# Values of band gaps for crystals that contain scandium

Calculations with TPSS in VASP yield the band gaps of the 11 crystals that contain scandium in the table. The geometries come from an earlier relaxation with PBE. The mean atomic mass is not a result of the calculations but follows from the formula.

<table>
<tr><th>crystal</th><th>band gap (eV)</th><th>mean atomic mass (u)</th></tr>
<tr><td>ScAl3O6 (Cm)</td><td>4.5</td><td>22.19</td></tr>
<tr><td>ScGa2B3N6 (P3m1)</td><td>1.4</td><td>25.07</td></tr>
<tr><td>Sc4Al3N7 (C2/m)</td><td>0.7</td><td>25.63</td></tr>
<tr><td>YSc4Al2N7 (C2/m)</td><td>0.4</td><td>30.05</td></tr>
<tr><td>ScGaO3 (R-3)</td><td>4.4</td><td>32.54</td></tr>
<tr><td>ScV2N2Cl (P-6m2)</td><td>0.0</td><td>35.05</td></tr>
<tr><td>Sc4InN5 (I4/m)</td><td>1.0</td><td>36.47</td></tr>
<tr><td>ScInN2 (C2/m)</td><td>1.2</td><td>46.95</td></tr>
<tr><td>ScIn3O6 (R3)</td><td>2.1</td><td>48.54</td></tr>
<tr><td>Sc2TaNbN4 (P-6m2)</td><td>0.0</td><td>52.47</td></tr>
<tr><td>ScBi3O6 (R3)</td><td>2.4</td><td>76.79</td></tr>
</table>

The 4 crystals that contain oxygen have a mean band gap of 3.4 eV, the others one of 0.7 eV. The values of mean atomic mass and band gap in the table appear unrelated.